### Computed defect formation energy and maximum shift of a host atom in point defects in crystals that contain oxygen

This table gives calculated values of the defect formation energy and maximum shift of a host atom for 16 point defects in crystals that contain oxygen. The calculations used PBEsol as implemented in VASP.

```
crystal,crystal structure,defect,defect formation energy (eV),max. shift of a host atom (Å)
ZrHf2TiO8,Cmmm,"Hf vacancy, cell of 23 atoms",15.401,0.957
MgZnSiO4,Cm,"Si vacancy (site 2 of 2), cell of 27 atoms",12.498,0.708
SiGe3O8,P2,"Ge vacancy (site 2 of 3), cell of 23 atoms",10.904,0.178
LaIO,P4/nmm,"O vacancy, cell of 23 atoms",6.596,0.070
ZnSiO3,R32,"Zn-on-Si antisite, cell of 40 atoms",6.199,0.283
TiSiO4,F-43m,"O vacancy, cell of 23 atoms",5.797,0.302
ZrHfNb2O8,Pmm2,"O vacancy (site 4 of 6), cell of 23 atoms",4.544,0.620
Ga2InCuO4,P-6m2,"O vacancy (next to 3 Ga and 1 In), cell of 31 atoms",4.460,0.520
In2Ge2O7,Fd-3m,"O vacancy (4-fold site), cell of 43 atoms",4.131,0.077
VSnO4,Cmmm,"O vacancy (next to 1 Sn and 2 V), cell of 23 atoms",4.127,0.382
SiGe2SnO8,P2,"O vacancy (site 4 of 4), cell of 23 atoms",4.001,0.306
Ba2ZrHfO6,P4/mmm,"Zr-on-Ba antisite, cell of 30 atoms",3.877,0.439
PbGeO3,C2/m,"O vacancy (next to 2 Ge), cell of 29 atoms",3.815,1.191
Ba2ZrSnO6,I4/m,"Zr-on-Ba antisite, cell of 30 atoms",2.125,1.660
ZrHfO4,P2_1,"Hf-on-Zr antisite, cell of 24 atoms",-0.342,0.021
MgZn4CdO6,P3m1,"Mg-on-Zn antisite (site 4 of 4), cell of 36 atoms",-2.458,0.037
```

In this table, the maximum shift of a host atom and the defect formation energy show no clear relation to each other.

These are neutral defects, and the stated energies correspond to exchanging atoms with the pure elements.